Elastic constant C44, transverse speed of sound, density and Young's modulus of crystals of two elements

This memo reports elastic constant C44, transverse speed of sound, density and Young's modulus for 8 crystals of two elements. All values come from MACE-MPA-0 calculations in MACE 0.3.16.

```
crystal   structure  C44 (GPa)  transverse speed of sound (km/s)  density (g/cm³)  Young's modulus (GPa)
In3Ir2        P-3m1       48.0                               2.0           12.085                  125.1
FePd      NiAs type       53.2                               2.6            9.572                  166.8
Cu2Ag3       P4/nmm       49.7                               1.7            9.558                   76.0
HoB2         P6/mmm      132.6                               4.1            8.833                  351.1
MnFe5         P-3m1       54.6                               2.7            8.647                  143.7
FeNi         P4/mmm      115.0                               3.2            8.353                  224.4
Ti3Zn    Cu3Au type       63.4                               2.6            5.369                   99.6
SiO2         rutile      226.6                               7.0            4.095                  489.5
```

In general, where the density is higher, the elastic constant C44 is lower. The trend fails for HoB2 against Ti3Zn: HoB2 leads in density (8.833 g/cm³ against 5.369 g/cm³), but its elastic constant C44 is higher (132.6 GPa against 63.4 GPa). In3Ir2 has the highest density in the table, at 12.085 g/cm³, and SiO2 the lowest, at 4.095 g/cm³.